Table of effective electron mass, formation energy, effective hole mass and volume per atom for crystals that contain indium

This table holds 17 crystals that contain indium. Its columns give the effective electron mass, formation energy, effective hole mass and volume per atom. All values came from r2SCAN+D3(BJ) calculations in VASP.

| crystal | structure | electron mass (mₑ) | formation energy (eV/atom) | hole mass (mₑ) | volume per atom (Å³) |
|---|---|---|---|---|---|
| InBi2SbTe6 | Cm | 0.24 | -0.2565 | 0.355 | 33.63 |
| In4Sb4Se3S | Cm | 0.41 | -0.4255 | 0.829 | 32.70 |
| AlGaIn2Te4 | P3m1 | 0.30 | -0.4258 | 0.284 | 33.32 |
| Al3In2As5 | R3m | 0.09 | -0.4836 | 0.207 | 24.65 |
| GaIn3Te2SeS | P3m1 | 0.13 | -0.5092 | 0.293 | 30.56 |
| In2TeSe | Cm | 0.12 | -0.5444 | 0.199 | 32.96 |
| In6TeSe2S3 | Cm | 0.15 | -0.6551 | 0.282 | 29.15 |
| GaIn5Se6 | Cm | 0.12 | -0.6564 | 0.230 | 28.72 |
| InSe | P-6m2 | 0.12 | -0.6638 | 0.221 | 29.56 |
| InSe | R3m | 0.12 | -0.6641 | 0.221 | 29.53 |
| GaIn3Se3S | P3m1 | 0.13 | -0.6696 | 0.270 | 27.43 |
| In6Se5S | Cm | 0.13 | -0.6760 | 0.247 | 29.05 |
| Ga7InSe7S | P3m1 | 0.16 | -0.6780 | 0.352 | 24.72 |
| GaIn3Se2S2 | R3m | 0.18 | -0.6787 | 0.342 | 26.59 |
| In4Se3S | P-6m2 | 0.13 | -0.6799 | 0.258 | 28.85 |
| GaInSeS | R3m | 0.16 | -0.7030 | 0.332 | 25.39 |
| AlIn2Se3 | P1 | 0.16 | -0.7323 | 0.326 | 27.89 |

InBi2SbTe6 had the largest volume per atom in the table, 33.63 Å³. Al3In2As5 had the smallest, 24.65 Å³. We saw a tendency in the table. Where the volume per atom was larger, the formation energy was mostly higher too.

An exception appeared with In6Se5S. Its volume per atom of 29.05 Å³ exceeded the 24.65 Å³ of Al3In2As5. Its formation energy of -0.6760 eV/atom was nonetheless lower than that of Al3In2As5, which was -0.4836 eV/atom. Likewise, AlIn2Se3 did not follow the pattern when set against Ga7InSe7S. Its volume per atom was larger: 27.89 Å³ compared with 24.72 Å³. Its formation energy was nevertheless lower: -0.7323 eV/atom compared with -0.6780 eV/atom. The 5 crystals that contain tellurium had a mean volume per atom of 31.92 Å³. The others averaged 27.92 Å³. The volume per atom was almost equal for Al3In2As5 (24.65 Å³) and Ga7InSe7S (24.72 Å³). The formation energy was not: -0.4836 eV/atom and -0.6780 eV/atom.